### Results for crystals that contain silicon: net spin moments per atom

The table lists the net spin moments per atom of 14 crystals that contain silicon, calculated with PBE in SIESTA. A relaxation with PBEsol precedes these calculations and supplies the crystal structures. The mean atomic mass in the table follows from the formula and is not a calculated result.

```
crystal      structure  net moment per atom (μB)  mean atomic mass (u)
MnSi             P2_13                      0.48                 41.51
MnFeCo6Si8          R3                      0.17                 43.07
FeCo6RuSi8          R3                      0.12                 45.95
MnCoSi            Pnma                      1.13                 47.32
VCo4Si          Pmc2_1                      0.15                 52.46
Mn2SiGe           P2_1                      0.51                 52.65
ZrCoNiSi2        I-4m2                      0.14                 53.00
TiNi6Si3Ge3      P-6m2                      0.05                 54.01
Co7PtSi4          Pmm2                      0.15                 60.00
LiRu3Si2        P6/mmm                      0.18                 61.05
NaRu3Si2        P6/mmm                      0.24                 63.73
Nb3Co3SiGe2      P-62m                      0.17                 69.87
MnFeW2Si4       Pmc2_1                      0.26                 73.85
Ta3Co3SiGe2      P-62m                      0.15                 99.22
```

Sorting by net spin moment per atom leaves the mean atomic mass without a recognizable pattern. The net spin moment per atom ranges from 0.05 μB for TiNi6Si3Ge3 to 1.13 μB for MnCoSi. For the 5 crystals that contain manganese, the mean net spin moment per atom comes to 0.51 μB. The remaining crystals average 0.15 μB.